### Crystals of four elements compared by volume per atom and minimum direct gap

Using the unnamed code, the volume per atom and minimum direct gap of 12 crystals of four elements were calculated with PBE+D3(BJ). The results are set out in the table below.

```json
[
  {"crystal": "TiSn2SeS5", "structure": "P3m1", "volume per atom (Å³)": 21.69, "minimum direct gap (eV)": 0.22},
  {"crystal": "InBi3Te3Se3", "structure": "R3m", "volume per atom (Å³)": 30.02, "minimum direct gap (eV)": 0.50},
  {"crystal": "GeSn2Se3S3", "structure": "P3m1", "volume per atom (Å³)": 22.93, "minimum direct gap (eV)": 0.64},
  {"crystal": "Ge2SnSe3S3", "structure": "P31m", "volume per atom (Å³)": 22.02, "minimum direct gap (eV)": 0.69},
  {"crystal": "Sb2PI2Cl", "structure": "Pmc2_1", "volume per atom (Å³)": 29.77, "minimum direct gap (eV)": 0.70},
  {"crystal": "NaYI2F2", "structure": "R3m", "volume per atom (Å³)": 25.64, "minimum direct gap (eV)": 0.78},
  {"crystal": "Zr3SnSe7S", "structure": "P3m1", "volume per atom (Å³)": 24.37, "minimum direct gap (eV)": 0.85},
  {"crystal": "Ga6TeSe3S2", "structure": "Cm", "volume per atom (Å³)": 24.43, "minimum direct gap (eV)": 0.89},
  {"crystal": "ZrSn2SeS5", "structure": "P3m1", "volume per atom (Å³)": 22.81, "minimum direct gap (eV)": 1.09},
  {"crystal": "HfSn2SeS5", "structure": "P3m1", "volume per atom (Å³)": 22.81, "minimum direct gap (eV)": 1.18},
  {"crystal": "WMo3Se2S6", "structure": "Pm", "volume per atom (Å³)": 17.96, "minimum direct gap (eV)": 1.31},
  {"crystal": "LiYI2F2", "structure": "R3m", "volume per atom (Å³)": 25.12, "minimum direct gap (eV)": 1.68}
]
```

Ordering the crystals by minimum direct gap does not bring any evident order to their volume per atom. With a minimum direct gap of 0.69 eV, Ge2SnSe3S3 is very close to Sb2PI2Cl, at 0.70 eV. The volume per atom is another matter: 22.02 Å³ for Ge2SnSe3S3, 29.77 Å³ for Sb2PI2Cl.